Calculated values of minimum optical phonon frequency and elastic constant C12 for 11 crystals that contain hafnium follow. Method: PET-OMAD-S. Program: UPET. Mean atomic masses follow from the formulas, not from the calculations.

| crystal | structure | min. optical phonon at Γ (cm⁻¹) | mean atomic mass (u) | C12 (GPa) |
|---|---|---|---|---|
| HfVWC2 | R3m | 89.55 | 87.5 | 114.79 |
| HfTlIrRu | F-43m | 136.28 | 169.0 | 164.88 |
| HfMoC | P3m1 | 130.61 | 95.5 | 108.19 |
| HfGaNi2 | Heusler | 118.51 | 91.4 | 144.48 |
| MgHfP2 | R-3m | 134.39 | 66.2 | 45.63 |
| HfMoCO | P3m1 | 133.29 | 75.6 | 119.44 |
| Hf2Rh | I4/mcm | 66.92 | 153.3 | 135.23 |
| HfSi4C5 | P3m1 | 40.04 | 35.1 | 107.39 |
| HfV4Si3 | I4/mcm | 83.85 | 58.3 | 94.12 |
| LuMg6Hf | P-6m2 | 58.68 | 62.4 | 37.74 |
| HfGaPd2 | Heusler | 87.12 | 115.3 | 153.09 |

HfTlIrRu has the highest elastic constant C12 in the table (164.88 GPa), LuMg6Hf the lowest elastic constant C12 (37.74 GPa). The elastic constant C12 mostly follows the mean atomic mass, being higher in crystals whose mean atomic mass is higher. Against this, HfMoC has a higher mean atomic mass than HfMoCO (95.5 u against 75.6 u) but a lower elastic constant C12 (108.19 GPa against 119.44 GPa).